## The density, formation energy and volume per atom of crystals that contain nickel from calculation

Below are the density, formation energy and volume per atom of 7 crystals that contain nickel. They were calculated, not measured. The method was PBEsol, and the program was VASP. Mean atomic masses come from the formulas alone. No calculation was needed for them.

| crystal | structure | density (g/cm³) | formation energy (eV/atom) | volume per atom (Å³) | mean atomic mass (u) |
|---|---|---|---|---|---|
| TlFeNiTeS | C222_1 | 7.838 | −0.24 | 20.28 | 96 |
| CoNiMoSi3 | R3m | 6.176 | −0.35 | 13.35 | 50 |
| CoNiP2 | Pmma | 6.306 | −0.54 | 11.82 | 45 |
| Al3Ni2Cu | Cmmm | 6.003 | −0.54 | 12.07 | 44 |
| Al3NiPtRh | P3m1 | 9.207 | −0.89 | 13.16 | 73 |
| NiAuPd2Si4 | Pm | 8.340 | −0.41 | 14.46 | 73 |
| Ni6SiSe2 | I4mm | 7.896 | −0.39 | 12.58 | 60 |

The mean atomic mass and the volume per atom tend to rise together. This holds for most, though not necessarily all, entries. Compare CoNiP2 with Al3Ni2Cu. CoNiP2 has the higher mean atomic mass of the two, 45 u against 44 u. Its volume per atom is still smaller, 11.82 Å³ against 12.07 Å³. This pair is an exception.